# Crystals that contain oxygen: shear modulus, volume per atom and transverse speed of sound

This table holds calculated shear modulus, volume per atom and transverse speed of sound for 7 crystals that contain oxygen. The method is AM05, the program Quantum ESPRESSO 7.5.

```
crystal	structure	shear modulus (GPa)	volume per atom (Å³)	transverse speed of sound (km/s)
WO3	ReO3 type	130.7	13.856	4.3
HfO2	fluorite	117.5	10.635	3.3
SrO	zinc blende	15.3	21.531	2.0
TiCO4	F-43m	35.3	16.372	4.1
BaGeO3	Amm2	33.3	14.208	2.4
SrO	P6_3/mmc	26.0	20.110	2.5
CdO	rock salt	46.4	13.106	2.4
```

Of all entries, SrO (zinc blende) has the largest volume per atom (21.531 Å³) and HfO2 the smallest (10.635 Å³). Volume per atom and shear modulus tend to move in opposite directions, a larger volume per atom mostly paired with a lower shear modulus. WO3 and HfO2 run against this: WO3 has the larger volume per atom (13.856 Å³ against 10.635 Å³), yet its shear modulus is higher (130.7 GPa against 117.5 GPa).